### Table of minimum direct gap, surface energy, electron affinity and ionisation energy for films that contain arsenic

For 14 films that contain arsenic, the minimum direct gap, surface energy, electron affinity and ionisation energy were calculated with PBEsol. The calculations were run in Quantum ESPRESSO 7.5, and the results are collected in the table.

| crystal | crystal structure | film | minimum direct gap (eV) | surface energy (J/m²) | electron affinity (eV) | ionisation energy (eV) |
|---|---|---|---|---|---|---|
| AuAsTe2(11-20) | P3m1 | 7.0 Å | 0.161 | 0.116 | 4.494 | 4.645 |
| Al2AsP(11-20) | R3m | 13.8 Å | 1.182 | 0.888 | 4.673 | 5.475 |
| Al2B3As5(11-20) | R3m | 7.2 Å | 0.837 | 0.741 | 4.552 | 5.111 |
| Al3In2SbAs4(11-20) | R3m | 8.4 Å | 1.245 | 0.597 | 4.116 | 5.120 |
| Al2GaAs2P(010) | Imm2 | 11.9 Å | 1.498 | 0.841 | 4.296 | 5.271 |
| Sr3As4(010) | Fdd2 | 8.9 Å | 0.733 | 0.554 | 2.679 | 3.325 |
| In2AsN(11-20) | R3m | 7.7 Å | 0.495 | 0.373 | 4.499 | 4.832 |
| InAs(110) | zinc blende | 4.3 Å | 1.550 | 0.457 | 3.599 | 5.090 |
| AlGa3As3P(11-20) | R3m | 4.0 Å | 1.828 | 0.610 | 3.767 | 5.418 |
| AlTlAsP(11-20) | P3m1 | 6.2 Å | 1.211 | 0.579 | 4.628 | 5.388 |
| Al3Ga2As3P2(100) | Imm2 | 4.0 Å | 1.737 | 0.671 | 3.711 | 5.448 |
| In5Sb3AsP(11-20) | R3m | 6.7 Å | 0.546 | 0.477 | 4.507 | 4.786 |
| Ga3In2SbAs4(100) | I-4m2 | 8.4 Å | 0.542 | 0.541 | 3.968 | 4.506 |
| In3As2P(100) | Imm2 | 8.5 Å | 0.968 | 0.576 | 4.049 | 5.017 |

For AlGa3As3P(11-20), a minimum direct gap of 1.828 eV is calculated, which is the largest in the table. The smallest minimum direct gap is that of AuAsTe2(11-20), 0.161 eV. A tendency can be seen for the ionisation energy to be higher in crystals whose minimum direct gap is larger.

InAs(110) and Al2AsP(11-20) go against this. Although the minimum direct gap of InAs(110) (1.550 eV) is larger than that of Al2AsP(11-20) (1.182 eV), a lower ionisation energy is obtained for InAs(110): 5.090 eV against 5.475 eV. Averaged over the 7 crystals that contain aluminium, the minimum direct gap is 1.363 eV. For the remaining crystals, the average is 0.714 eV.